### Crystals that contain arsenic, calculated density of states near the Fermi level and volume per atom

The density of states near the Fermi level and volume per atom given here for 8 crystals that contain arsenic were calculated, with r2SCAN as the method and the unnamed code as the code. The mean atomic mass is not a result of the calculations. It follows directly from the formula.

| crystal | mean atomic mass (u) | DOS within 0.2 eV of the Fermi level (states/eV per atom) | volume per atom (Å³) |
|---|---|---|---|
| NaPbAs (P4_2/mmc) | 101.70 | 0.23 | 30.988 |
| Nb2AsP (Imm2) | 72.93 | 0.16 | 16.769 |
| AlGa2AsN2 (Imm2) | 44.89 | 0.03 | 14.247 |
| NaFeAs (P4/nmm) | 51.25 | 0.46 | 17.193 |
| LiPbAs (P4_2/mmc) | 96.35 | 0.18 | 28.087 |
| In2AsN (R3m) | 79.64 | 0.16 | 21.502 |
| Sc2AsO (R-3m) | 45.21 | 0.41 | 15.420 |
| CuGeAsS (R3m) | 60.79 | 0.05 | 20.050 |

Of all entries, NaPbAs has the largest volume per atom (30.988 Å³), while AlGa2AsN2 has the smallest (14.247 Å³). In most cases, the crystal with the larger volume per atom also has the higher mean atomic mass. An example that does not fit is NaFeAs, whose volume per atom (17.193 Å³) is larger than that of Nb2AsP (16.769 Å³), although its mean atomic mass (51.25 u) is lower than that of Nb2AsP (72.93 u).